Calculated distance to the site's neighbours and density of states near the Fermi level of point defects in crystals that contain nitrogen

For 13 point defects in crystals that contain nitrogen, the distance to the site's neighbours and density of states near the Fermi level were calculated with optB88-vdW using CP2K 2026.2, and the results are collected in the following table.

```
crystal    crystal structure                      defect  mean distance to neighbours (Å)  DOS within 0.4 eV of the Fermi level (states/eV per atom)
NbN                NiAs type                      25% Ta                            2.206                                                      0.204
ZrHf2CN2                I4mm                      10% Ti                            2.282                                                      0.254
Zr5HfN6                P-6m2                     16.7% B                            2.348                                                      0.373
Ti2NbCN2                Imm2                       10% P                            2.368                                                      0.418
Zr2HfN3                 Immm                     16.7% O                            2.354                                                      0.347
Zr3Hf2N5                R-3m                       20% O                            2.337                                                      0.345
Al3Ga3PN5               P3m1  Zn-doped, cell of 36 atoms                            2.113                                                      0.039
Zr2Hf3N5                C2/m                       20% O                            2.337                                                      0.334
Ca2N                    R-3m                     14.3% C                            2.485                                                      0.376
BSbN2                   P3m1   C-doped, cell of 32 atoms                            1.714                                                      0.129
ScN                rock salt                    12.5% Hf                            2.225                                                      0.107
TiN                rock salt  Lu-doped, cell of 32 atoms                            2.216                                                      0.411
HfTiCN                  P4mm                      25% Zr                            2.256                                                      0.267
```

Among the crystals in the table, Ti2NbCN2 with 10% P has the highest density of states near the Fermi level, at 0.418 states/eV per atom, and Zn-doped Al3Ga3PN5 the lowest, at 0.039 states/eV per atom. As a rule, though not without exceptions, the crystals whose density of states near the Fermi level is higher are also those whose distance to the site's neighbours is larger. The comparison of Lu-doped TiN with Zr2Hf3N5 with 20% O runs against this pattern. Although Lu-doped TiN has a higher density of states near the Fermi level (0.411 states/eV per atom versus 0.334 states/eV per atom), its distance to the site's neighbours of 2.216 Å is smaller than that of Zr2Hf3N5 with 20% O (2.337 Å). Averaged over the 3 crystals that contain titanium, the density of states near the Fermi level is 0.365 states/eV per atom. For the remaining crystals the mean is 0.251 states/eV per atom.